Here you will find calculated values of the mean nearest-neighbour distance and formation energy for 14 crystals of four elements. The calculations were done with PBEsol in VASP 6.6.1.

```
crystal             mean nearest-neighbour distance (Å)  formation energy (eV/atom)
ZrHfTi2Si8 (Pm)                                    2.52                     -0.6721
NiIrRuSi6 (Imm2)                                   2.36                     -0.4699
Cu4Ag2AuSn (P3m1)                                  2.59                      0.1736
Al2Ga3InP6 (C2)                                    2.37                     -0.4160
Cs2NaGaCl6 (R-3m)                                  2.66                     -1.6969
YbMn2BiSb (P3m1)                                   2.74                     -0.1412
Sc4ZnCdSe8 (C2)                                    2.52                     -1.1253
HfTaPt2Te8 (P2/m)                                  2.74                     -0.3381
Hf2Ti2CrC5 (R-3m)                                  2.16                     -0.7007
TaNbW2Mo4 (R-3m)                                   2.74                     -0.1249
CuAgAs2S2 (Pmc2_1)                                 2.30                     -0.1139
HfTaVC3 (P3m1)                                     2.17                     -0.7180
Ga2Sb3As2P3 (R3m)                                  2.49                      0.0900
Rb4NiPtH4 (P4/mmm)                                 2.14                     -0.1104
```

There is no clear connection between the mean nearest-neighbour distance and the formation energy among these crystals.